# Calculated minimum direct gap and ionisation energy for films with (110) faces

For 10 films with (110) faces, the table reports the minimum direct gap and ionisation energy. These are calculated values: GPAW 26.7.0 was used with HSE06@PBE throughout. All crystal structures in this set come from an earlier relaxation with PBE.

| crystal | crystal structure | film | minimum direct gap (eV) | ionisation energy (eV) |
|---|---|---|---|---|
| SiO2(110) | rutile | 9.0 Å | 5.49 | 9.1 |
| KCl(110) | CsCl type | 10.9 Å | 5.44 | 6.6 |
| LiPN2(110) | I-42d | 9.7 Å | 4.58 | 7.0 |
| LiI(110) | rock salt | 6.4 Å | 4.12 | 6.2 |
| LiAgF2(110) | I-42d | 5.5 Å | 4.03 | 7.7 |
| CaO(110) | rock salt | 3.4 Å | 3.72 | 5.1 |
| ZnS(110) | zinc blende | 9.6 Å | 3.44 | 6.9 |
| CsAu(110) | CsCl type | 6.2 Å | 2.22 | 3.9 |
| MgSe(110) | rock salt | 7.8 Å | 2.18 | 5.7 |
| CdTe(110) | zinc blende | 9.4 Å | 2.01 | 5.7 |

Looking at the minimum direct gap and the ionisation energy side by side, the two tend to rise together. Not every pair follows the trend. KCl(110), whose minimum direct gap is larger than that of LiAgF2(110) (5.44 eV versus 4.03 eV), has an ionisation energy of 6.6 eV, which is lower than the 7.7 eV found for LiAgF2(110). The minimum direct gap ranges from 2.01 eV for CdTe(110) to 5.49 eV for SiO2(110). SiO2(110) and KCl(110) have nearly the same minimum direct gap (5.49 eV and 5.44 eV), but clearly different values of the ionisation energy: 9.1 eV and 6.6 eV.